### Fermi velocity, density and mean nearest-neighbour distance for a set of crystals of space group Amm2

Below are 6 crystals of space group Amm2. Their Fermi velocity, density and mean nearest-neighbour distance were calculated using PBEsol as implemented in GPAW 26.7.0.

| crystal | mean Fermi velocity (×10⁵ m/s) | density (g/cm³) | mean nearest-neighbour distance (Å) |
|---|---|---|---|
| SnPbSbCl | 7.0 | 6.91 | 2.99 |
| Ca2InSb | 3.7 | 4.51 | 3.08 |
| Ca2CdSb | 4.8 | 4.54 | 3.08 |
| MnWC2 | 3.9 | 12.15 | 1.79 |
| CdCoB2 | 3.0 | 7.53 | 2.01 |
| ScNbSi2 | 3.2 | 4.95 | 2.64 |

On the whole, the density is lower where the mean nearest-neighbour distance is larger. Not every pair fits. SnPbSbCl has a mean nearest-neighbour distance of 2.99 Å and ScNbSi2 one of 2.64 Å, yet the density of SnPbSbCl (6.91 g/cm³) is higher than that of ScNbSi2 (4.95 g/cm³).